Point defects in crystals that contain platinum: outward shift of the neighbours and defect formation energy

For 13 point defects in crystals that contain platinum, outward shift of the neighbours and defect formation energy were computed at the PBE+D3(BJ) level with VASP 6.6.1, as listed below.

```
crystal     crystal structure                                             defect  mean outward shift of neighbours (Å)  defect formation energy (eV)
PtSnSe3S                 P3m1                 Sn-on-S antisite, cell of 24 atoms                                 0.037                         1.315
PtTeS                    P3m1                       Pt vacancy, cell of 26 atoms                                 0.192                         1.903
Pt5Se6S4                   Cm         Pt vacancy (site 1 of 5), cell of 29 atoms                                −0.065                         3.007
PtSn2S6                 P-3m1                 S-on-Sn antisite, cell of 36 atoms                                −0.095                         2.735
Pt3Te2Se3S               P3m1        Pt vacancy (next to 6 Se), cell of 35 atoms                                 0.130                         2.770
Pt3TeSe5                   Cm  Te-on-Se antisite (site 3 of 5), cell of 27 atoms                                 0.045                         0.185
PtS2                CdI2 type                        S vacancy, cell of 26 atoms                                −0.012                         2.256
NiPtTe2                   R3m                Te-on-Pt antisite, cell of 28 atoms                                 0.173                         0.997
HfPtSe3S                 P3m1                       Hf vacancy, cell of 23 atoms                                 0.063                         6.535
Ti2Pt3Se10              P-3m1                Pt-on-Ti antisite, cell of 45 atoms                                −0.022                         2.757
Pt3SeS5                  P3m1                 S-on-Se antisite, cell of 36 atoms                                −0.033                        −0.229
HfPtSnSe6                P3m1  Sn-on-Se antisite (site 5 of 6), cell of 36 atoms                                 0.042                         1.016
PtIrO4                  P-3m1         O vacancy (next to 3 Pt), cell of 23 atoms                                −0.072                         2.258
```

The outward shift of the neighbours is largest for the Pt vacancy in PtTeS at 0.192 Å and smallest for the S-on-Sn antisite in PtSn2S6 at −0.095 Å. Outward shift of the neighbours and defect formation energy look unrelated across these entries. The 4 crystals that contain tellurium have a mean outward shift of the neighbours of 0.135 Å, the others one of −0.017 Å.

Energies are given for neutral defects, with atoms exchanged with the pure elements.